Listed here are 11 crystals of space group Fm-3m with their net spin moment per atom and band gap, as calculated with LAK in VASP. The structures used here had been relaxed beforehand with r2SCAN, not with the method of the calculations themselves. I did not calculate the mean atomic mass: it follows from the formula alone. I cannot tell from these calculations whether every one of these crystals can be made. Some are known only on paper.

| crystal | net moment per atom (μB) | mean atomic mass (u) | band gap (eV) |
|---|---|---|---|
| La2TiFeO6 | 0.40 | 47.75 | 0.00 |
| K3MoBr6 | 0.30 | 69.27 | 2.66 |
| Ba2NbFeO6 | 0.50 | 51.94 | 1.35 |
| K3MoF6 | 0.30 | 32.72 | 2.14 |
| K3MoI6 | 0.30 | 97.46 | 2.27 |
| Ba2NbRuO6 | 0.10 | 56.46 | 0.00 |
| K3MoCl6 | 0.30 | 42.59 | 2.77 |
| NiWPb2O6 | 0.20 | 75.29 | 2.67 |
| Sr2WMoO6 | 0.20 | 55.10 | 0.00 |
| ZrCoF6 | 0.38 | 33.02 | 0.00 |
| Ba2FePbO6 | 0.40 | 63.37 | 0.00 |

I find no clear connection between band gap and mean atomic mass among these crystals. A mean band gap of 2.46 eV for the 4 crystals that contain potassium stands against a mean of 0.57 eV for all others. In the series K3MoF6 2.14 eV, K3MoCl6 2.77 eV, K3MoBr6 2.66 eV, K3MoI6 2.27 eV a single element descends its group, and the band gap rises at some steps and falls at others.